Table of outward shift of the neighbours, maximum gap near the Fermi level, maximum atomic spin moment and defect formation energy for point defects in crystals that contain aluminium

The table lists the outward shift of the neighbours, maximum gap near the Fermi level, maximum atomic spin moment and defect formation energy of 7 point defects in crystals that contain aluminium, as calculated with PBEsol in VASP.

```
crystal     crystal structure                                                                  defect  mean outward shift of neighbours (Å)  max. gap near the Fermi level (eV)  max. spin moment of an atom (μB)  defect formation energy (eV)
Al2SiO5                  Pnma                              Al vacancy (4-fold site), cell of 31 atoms                                 0.103                               4.515                             0.639                        12.980
AlB5N6                     R3                               N vacancy (site 1 of 4), cell of 47 atoms                                 0.142                               2.250                             0.318                         7.113
Al2AsP                    R3m  As vacancy, +1.2% biaxial strain in the (0001) plane, cell of 27 atoms                                -0.257                               1.410                             0.075                         4.092
AlInCu2O4               P-3m1                                            In vacancy, cell of 31 atoms                                 0.087                               1.173                             0.216                         5.191
AlGaInP3                 Imm2                                            In vacancy, cell of 29 atoms                                -0.352                               1.131                             0.110                         3.856
AlP                      Pa-3                                             P vacancy, cell of 31 atoms                                -0.165                               0.630                             0.043                         2.243
Al3Ga2InP6                 Cm                              Al vacancy (site 3 of 3), cell of 35 atoms                                -0.650                               0.457                             0.187                         3.669
```

Values of maximum atomic spin moment extend from 0.043 μB, calculated for the P vacancy in AlP, up to 0.639 μB, calculated for the Al vacancy in Al2SiO5. A general tendency is observed for the maximum atomic spin moment and the defect formation energy to rise together.

One departure is seen for the Al vacancy in Al3Ga2InP6, whose maximum atomic spin moment of 0.187 μB is larger than the 0.075 μB of the As vacancy in Al2AsP, while its defect formation energy of 3.669 eV is lower than the 4.092 eV of the As vacancy in Al2AsP. Crystals that contain phosphorus, 4 in number, average 0.104 μB in maximum atomic spin moment, while the remaining crystals average 0.391 μB.

Neutral defects are assumed throughout, and their energies are referred to the pure elements, with which atoms are exchanged.